## Fermi velocity, maximum zone-centre phonon frequency without LO shift and minimum optical phonon frequency of crystals that contain silver

Here the Fermi velocity, maximum zone-centre phonon frequency without LO shift and minimum optical phonon frequency of 20 crystals that contain silver are shown. Each value was calculated in SIESTA 5.4.2, with PBEsol as the method.

```
crystal      structure  mean Fermi velocity (×10⁵ m/s)  max. phonon at Γ, no LO shift (cm⁻¹)  min. optical phonon at Γ (cm⁻¹)
InAgAu    half-Heusler                           11.34                                   147                              117
NiCuAgBi         F-43m                            5.88                                   152                               85
NiAgAu2          F-43m                            5.76                                   181                              125
InNiCuAg         F-43m                            8.11                                   205                              143
ZnAg3             R-3m                           12.13                                   210                               53
AgRu           WC type                            3.33                                   220                               89
NiAgSn2          P-3m1                            7.79                                   222                              111
CuAg            P4/mmm                           10.26                                   226                              162
MgAg              Cmcm                           11.79                                   239                               32
AgMo3       Cu3Au type                            6.34                                   246                              158
AgMo3           P4/mmm                            3.45                                   258                              150
NiCu2Ag          I-4m2                            5.54                                   263                              147
NiAg              R-3m                            3.16                                   264                              114
AlCuAg            Imm2                           11.12                                   274                              156
AlCuAg2         P4/mmm                           11.04                                   275                              102
AlAgTe2          P-3m1                            5.12                                   276                               57
AlNiCuAg         F-43m                            8.14                                   292                              148
Li2AgSn          F-43m                           10.27                                   357                              134
Li2AgGe          F-43m                            9.57                                   401                              158
Li2AlAg          F-43m                           10.06                                   437                              195
```

Of all crystals in the table, ZnAg3 has the highest Fermi velocity, 12.13 ×10⁵ m/s, while NiAg has the lowest Fermi velocity, 3.16 ×10⁵ m/s. In this table, maximum zone-centre phonon frequency without LO shift and Fermi velocity are not related in any clear way. If AlCuAg2 is compared with AlAgTe2, almost equal values of maximum zone-centre phonon frequency without LO shift are found, 275 cm⁻¹ and 276 cm⁻¹. The Fermi velocity is clearly different, though: 11.04 ×10⁵ m/s and 5.12 ×10⁵ m/s.